Crystals that contain silicon with their calculated maximum zone-centre phonon frequency without LO shift and Young's modulus

The maximum zone-centre phonon frequency without LO shift and Young's modulus of 6 crystals that contain silicon are collected here. Each value is the result of a calculation with SevenNet-0 in SevenNet 0.13.0. Such calculations leave open whether every one of these crystals can be made. Some of them exist only on paper.

| crystal | max. phonon at Γ, no LO shift (cm⁻¹) | Young's modulus (GPa) |
|---|---|---|
| Si3Ge3N8 (R3) | 871.7 | 291.76 |
| Si3Ge2SnN8 (Pm) | 989.9 | 183.14 |
| VCo2NiSi2 (Pmc2_1) | 441.4 | 142.68 |
| Zr2TiWSi4 (Pm) | 381.7 | 136.11 |
| Si10GeSn (Cm) | 412.1 | 98.61 |
| LiCuSi (P-62m) | 413.2 | 67.26 |

The Young's modulus is highest for Si3Ge3N8, at 291.76 GPa, and lowest for LiCuSi, at 67.26 GPa. Crystals with a higher maximum zone-centre phonon frequency without LO shift tend to have a higher Young's modulus as well.

Compare LiCuSi with Zr2TiWSi4. With 413.2 cm⁻¹ against 381.7 cm⁻¹, LiCuSi has the higher maximum zone-centre phonon frequency without LO shift. Its Young's modulus, however, is lower, at 67.26 GPa against 136.11 GPa. The mean Young's modulus is 191.17 GPa for the 3 crystals that contain germanium and 115.35 GPa for all others.